# Films that contain tellurium and their band gap, surface energy and density of states near the Fermi level

The numbers below are calculated, not measured. They give band gap, surface energy and density of states near the Fermi level for 16 films that contain tellurium, from PBEsol runs in GPAW.

| crystal | crystal structure | film | band gap (eV) | surface energy (J/m²) | DOS within 0.2 eV of the Fermi level (states/eV per atom) |
|---|---|---|---|---|---|
| Pt2TeSe2S(010) | Cm | 7.6 Å | 0.000 | 1.04 | 0.6 |
| SbTe2I(001) | Pmma | 17.0 Å | 0.000 | 0.18 | 0.3 |
| PtReTe2S2(110) | Imm2 | 10.2 Å | 0.000 | 0.44 | 0.4 |
| MnNiTe2(11-20) | R-3m | 5.7 Å | 0.000 | 0.66 | 0.5 |
| ZnSnTeC(11-20) | R3m | 5.6 Å | 0.000 | -0.32 | 0.2 |
| PdTeSe(11-20) | P3m1 | 7.8 Å | 0.000 | 0.83 | 0.5 |
| GaIn2Te2Se(11-20) | P3m1 | 4.2 Å | 0.000 | 0.27 | 0.3 |
| Cu2GeTe3(100) | Imm2 | 6.4 Å | 0.000 | 0.39 | 0.7 |
| CuTe(110) | rock salt | 5.7 Å | 0.000 | 0.72 | 0.7 |
| PtTe(11-20) | R-3m | 7.9 Å | 0.000 | 0.97 | 0.5 |
| ZrTe(10-10) | NiAs type | 12.8 Å | 0.000 | 0.98 | 0.7 |
| Ta2GeTe(010) | Imm2 | 5.4 Å | 0.000 | 1.98 | 0.7 |
| PtTe2(11-20) | CdI2 type | 4.1 Å | 0.000 | 0.72 | 0.6 |
| V2Te2S(11-20) | P-6m2 | 7.5 Å | 0.000 | 0.57 | 0.5 |
| Al2GaInTe3Se(010) | Immm | 5.8 Å | 0.000 | 0.22 | 0.4 |
| In3TeSeS(11-20) | P3m1 | 4.1 Å | 0.000 | 0.27 | 0.3 |

Crystals with a higher surface energy mostly have a higher density of states near the Fermi level as well. It's a tendency, not a rule. Compare PdTeSe(11-20) with Cu2GeTe3(100). PdTeSe(11-20) has a higher surface energy (0.83 J/m² against 0.39 J/m²). Its density of states near the Fermi level, though, is lower: 0.5 states/eV per atom against 0.7 states/eV per atom. Pt2TeSe2S(010) and CuTe(110) are another exception. Pt2TeSe2S(010) has the higher surface energy, 1.04 J/m² against 0.72 J/m². Still, its density of states near the Fermi level is lower, 0.6 states/eV per atom against 0.7 states/eV per atom. The mean surface energy is 0.25 J/m² for the 3 crystals that contain indium. For all others it is 0.70 J/m².